### Films that contain gallium: calculated ionisation energy, band gap and electron affinity

For 9 films that contain gallium, we calculated the ionisation energy, band gap and electron affinity with r2SCAN+D3(BJ), using the unnamed plane-wave code. The results are given below. All structures used here were relaxed beforehand with r2SCAN.

| crystal | crystal structure | film | ionisation energy (eV) | band gap (eV) | electron affinity (eV) |
|---|---|---|---|---|---|
| ScGa3C3(11-20) | P-6m2 | 8.6 Å | 4.01 | 0.6 | 3.5 |
| AlGaIn2Sb4(010) | Cm | 6.8 Å | 4.89 | 0.4 | 4.5 |
| Ga3InSb2As2(11-20) | P3m1 | 10.7 Å | 4.90 | 0.9 | 4.0 |
| GaIn5N6(10-10) | P31m | 5.2 Å | 5.13 | 0.5 | 4.7 |
| AlGa3P2N2(010) | Cm | 8.8 Å | 5.55 | 1.7 | 3.8 |
| Sr2GaSbO6(100) | I4/m | 11.0 Å | 6.25 | 1.6 | 4.7 |
| LuGaO3(11-20) | R3c | 10.8 Å | 6.86 | 3.4 | 3.5 |
| Al2Ga2GeO8(001) | C2/m | 22.9 Å | 6.99 | 2.2 | 4.8 |
| Ga2O3(001) | C2/m | 22.6 Å | 7.06 | 1.7 | 5.3 |

Ga2O3(001) has the highest ionisation energy in the table, and ScGa3C3(11-20) has the lowest ionisation energy. A larger band gap is, in most cases, accompanied by a higher ionisation energy. Compared with Ga2O3(001), LuGaO3(11-20) has a larger band gap (3.4 eV against 1.7 eV) but a lower ionisation energy (6.86 eV against 7.06 eV), contrary to the trend. Crystals that contain oxygen, 4 in number, have a mean ionisation energy of 6.79 eV, whereas the others have one of 4.90 eV.